### Films with (100) faces: mean nearest-neighbour distance, surface energy and density of states near the Fermi level

Below are the calculated mean nearest-neighbour distance, surface energy and density of states near the Fermi level of 7 films with (100) faces. All values were obtained with r2SCAN in VASP.

```
crystal        crystal structure    film  mean nearest-neighbour distance (Å)  surface energy (J/m²)  DOS within 0.2 eV of the Fermi level (states/eV per atom)
CrO2(100)               P4_2/mnm   6.6 Å                               1.8380                   1.36                                                      0.384
WMoC(100)                 Pca2_1   9.0 Å                               2.0756                   3.13                                                      0.538
ThSb2(100)                P4/nmm   6.5 Å                               3.1258                   1.10                                                      0.788
HfNi2Si2(100)             I4/mmm   3.7 Å                               2.3079                   2.23                                                      0.507
TaW2Mo2(100)                C2/m   6.5 Å                               2.6401                   3.73                                                      0.902
Nb2C(100)                   Pnma  16.3 Å                               2.1573                   3.28                                                      0.471
HfNbO4(100)              P-42_1m   4.8 Å                               1.9060                   1.24                                                      0.384
```

Crystals with a larger mean nearest-neighbour distance tend to have a higher density of states near the Fermi level. The tendency does not hold for ThSb2(100) and TaW2Mo2(100). The mean nearest-neighbour distance of ThSb2(100) is larger, 3.1258 Å against 2.6401 Å, but its density of states near the Fermi level, 0.788 states/eV per atom, is lower than that of TaW2Mo2(100), 0.902 states/eV per atom.